### Crystals that contain aluminium: volume per atom and density

Below are calculated values of the volume per atom and density for 9 crystals that contain aluminium. The method throughout was PET-OMat-S, run in UPET. No calculation was needed for the mean atomic mass, which is fixed by the formula.

| crystal | structure | mean atomic mass (u) | volume per atom (Å³) | density (g/cm³) |
|---|---|---|---|---|
| MgAlIr2 | Heusler | 109 | 14.3 | 12.69 |
| Al3Pt2Ru | Cmmm | 95 | 14.2 | 11.16 |
| ErAl2Ge2 | P-3m1 | 73 | 20.8 | 5.86 |
| TiAl3NiPt | Amm2 | 64 | 14.3 | 7.39 |
| Al2SbP | P4/mmm | 52 | 20.3 | 4.22 |
| Al3Cu4 | R-3m | 48 | 13.6 | 5.85 |
| AlCu | P-1 | 45 | 14.0 | 5.38 |
| MnAl2Fe | P4/mmm | 41 | 12.3 | 5.54 |
| AlN | P4_2/mnm | 20 | 11.1 | 3.07 |

The largest volume per atom in the table belongs to ErAl2Ge2 (20.8 Å³), and the smallest to AlN (11.1 Å³). Volume per atom and mean atomic mass broadly go together here: a larger volume per atom usually comes with a higher mean atomic mass. Al2SbP goes against this: its volume per atom is larger than that of Al3Pt2Ru (20.3 Å³ against 14.2 Å³), yet its mean atomic mass is lower (52 u against 95 u). Al3Pt2Ru and AlCu have almost the same volume per atom (14.2 Å³ and 14.0 Å³), yet their values of mean atomic mass differ clearly: 95 u against 45 u.